# Maximum atomic spin moment and maximum gap near the Fermi level computed for point defects in crystals that contain fluorine

The table below lists the maximum atomic spin moment and maximum gap near the Fermi level of 9 point defects in crystals that contain fluorine, all calculated with r2SCAN in GPAW 26.7.0.

```
crystal,crystal structure,defect,max. spin moment of an atom (μB),max. gap near the Fermi level (eV)
Rb2MnF4,I4/mmm,"Bi-doped, cell of 28 atoms",4.484,1.344
Cs2InAgF6,Fm-3m,8.33% O,0.409,1.956
NaIO2F2,Cmcm,"Cd-doped, cell of 24 atoms",0.202,2.698
RbCdF3,cubic perovskite,"Ag-doped, cell of 35 atoms",0.560,2.731
BaIF,P4/nmm,25% S,0.460,3.243
PbF2,Pnma,"F interstitial, cell of 25 atoms",0.307,3.425
SrClF,P4/nmm,"S-doped, cell of 24 atoms",0.453,4.208
GaF3,R-3c,"Cd-doped, cell of 32 atoms",0.195,5.322
CaClF,P4/nmm,"Rb-doped, cell of 24 atoms",0.124,6.516
```

The largest maximum gap near the Fermi level in the table belongs to Rb-doped CaClF, at 6.516 eV, while Bi-doped Rb2MnF4 has the smallest, at 1.344 eV. The maximum atomic spin moment and the maximum gap near the Fermi level broadly move in opposite directions: a larger maximum atomic spin moment usually comes with a smaller maximum gap near the Fermi level. S-doped SrClF and Cd-doped NaIO2F2 run against this tendency. Although the maximum atomic spin moment of S-doped SrClF is larger, 0.453 μB as against 0.202 μB, its maximum gap near the Fermi level (4.208 eV) is larger than that of Cd-doped NaIO2F2 (2.698 eV).